Below are 13 crystals of two elements with their density and mean nearest-neighbour distance. All values are calculated: optB88-vdW, run in CP2K 2026.2.

| crystal | structure | density (g/cm³) | mean nearest-neighbour distance (Å) |
|---|---|---|---|
| Na3P | ReO3 type | 0.995 | 2.7524 |
| CaP3 | C2/m | 2.709 | 2.3898 |
| ScAl3 | Cu3Au type | 3.018 | 2.9039 |
| CsF | rock salt | 4.555 | 3.0252 |
| SrO | rock salt | 4.955 | 2.5894 |
| BaO2 | I4/mmm | 5.524 | 1.9173 |
| ZrO2 | P4_2/nmc | 5.985 | 2.0857 |
| HfSe2 | CdI2 type | 7.236 | 2.6881 |
| NbN | NiAs type | 8.236 | 2.2189 |
| TiTa | CsCl type | 10.919 | 2.8274 |
| WSi | WC type | 11.578 | 2.5304 |
| ZnPt | CsCl type | 14.653 | 2.6764 |
| Ta5Nb | Pmmm | 14.903 | 2.7592 |

Sorting by density gives no clear order in the mean nearest-neighbour distance. The density is highest for Ta5Nb, with 14.903 g/cm³, and lowest for Na3P, with 0.995 g/cm³.